We calculated the density, Young's modulus and lattice parameter c of 8 crystals of space group I-42d that contain arsenic with r2SCAN, using VASP 6.6.1, and collect the results in the table below.

```
crystal  density (g/cm³)  Young's modulus (GPa)    c (Å)
MgSiAs2              3.6                   84.1  10.6995
BeGeAs2              4.9                  139.3  10.8557
CdSiAs2              5.0                   89.3  10.9426
MgGeAs2              4.2                   76.0  11.1113
AlInAs2              4.8                   92.8  11.7285
MgSnAs2              4.4                   65.5  11.9256
CdSnAs2              5.6                   66.9  12.0278
CdPbAs2              6.5                   54.9  12.4122
```

A larger lattice parameter c is, for most of the crystals, accompanied by a lower Young's modulus. This trend is not without exceptions. AlInAs2 has a larger lattice parameter c than MgSiAs2 (11.7285 Å against 10.6995 Å), yet its Young's modulus is higher (92.8 GPa against 84.1 GPa).

Among the crystals considered, BeGeAs2 has the highest Young's modulus (139.3 GPa), whereas CdPbAs2 has the lowest Young's modulus (54.9 GPa). The Young's modulus declines steadily along MgSiAs2 84.1 GPa, MgGeAs2 76.0 GPa, MgSnAs2 65.5 GPa, a series in which one element descends through its group while the rest of the composition is unchanged.